### Point defects in crystals that contain nickel compared by distance to the site's neighbours and change in volume per atom

For this exercise we calculated the distance to the site's neighbours and change in volume per atom of 10 point defects in crystals that contain nickel with PET-OMAD-S, using UPET 0.3.1, and collected the results in the table.

| crystal | crystal structure | defect | mean distance to neighbours (Å) | change in volume (%) |
|---|---|---|---|---|
| Al4NiCu3 | P4/mmm | 25% In | 2.885 | 6.55 |
| Co2NiS4 | spinel | Sn-doped, cell of 28 atoms | 2.495 | 4.69 |
| ZrAlNi | P-62m | 16.7% Au | 2.573 | 3.15 |
| TlNi2S2 | I4/mmm | Se-doped, cell of 25 atoms | 2.372 | 1.02 |
| ZrNi3 | P6_3/mmc | Cu-doped, cell of 24 atoms | 2.620 | 0.51 |
| CaNiGeH | P4/nmm | 25% Ga | 2.352 | 0.09 |
| Al3Ni | Pnma | 4.17% Ga | 2.723 | 0.07 |
| Ni2Pt2Si3Ge | Pm | 12.5% Pd | 2.629 | -0.15 |
| Al2NiRu | P4/mmm | 12.5% Fe | 2.684 | -0.19 |
| Ni3Se4 | C2/m | 6.25% S | 2.343 | -0.95 |

Of the crystals in the table, Al4NiCu3 with 25% In has the largest distance to the site's neighbours, 2.885 Å, and Ni3Se4 with 6.25% S has the smallest, 2.343 Å. We looked for a link between the change in volume per atom and the distance to the site's neighbours in this table and found none that is clear. Split the table into the 4 crystals that contain aluminium and the rest. The mean distance to the site's neighbours is 2.716 Å in the first group and 2.469 Å in the second.